The following table brings together 9 crystals that contain sulfur, with mean nearest-neighbour distance, shear modulus, minimum optical phonon frequency and Poisson's ratio for each, as calculated with SevenNet-0+D3(BJ) in the program SevenNet.

| crystal | structure | mean nearest-neighbour distance (Å) | shear modulus (GPa) | min. optical phonon at Γ (cm⁻¹) | Poisson's ratio |
|---|---|---|---|---|---|
| Ga8Se5S3 | P3m1 | 2.4200 | 13.7 | 11 | 0.29 |
| CdHg4S5 | I-4m2 | 2.5592 | 8.1 | 15 | 0.43 |
| Cd4TeSeS2 | P3m1 | 2.5904 | 11.0 | 23 | 0.40 |
| InSbTe2S | R3m | 2.8584 | 7.5 | 34 | 0.42 |
| Hf3SeS5 | Cm | 2.5355 | 25.2 | 51 | 0.26 |
| ZnIn2Se2S2 | Cmm2 | 2.4275 | 16.8 | 53 | 0.31 |
| ZnGa2Se2S2 | Cmm2 | 2.3488 | 23.0 | 71 | 0.29 |
| ZnAl2Se2S2 | Cmm2 | 2.3223 | 24.7 | 85 | 0.29 |
| LiBS2 | I-42d | 2.0536 | 21.2 | 117 | 0.35 |

In most cases, the crystals with the higher Poisson's ratio turn out to be the ones with the lower shear modulus. Not every crystal follows suit. Although LiBS2 exceeds Ga8Se5S3 in Poisson's ratio, with 0.35 against 0.29, its shear modulus of 21.2 GPa is higher than that of Ga8Se5S3, which is 13.7 GPa. The highest Poisson's ratio in the table belongs to CdHg4S5, at 0.43, while Hf3SeS5 sits at the other end with 0.26. A mean Poisson's ratio of 0.31 for the 6 crystals that contain selenium stands against 0.40 for all the others.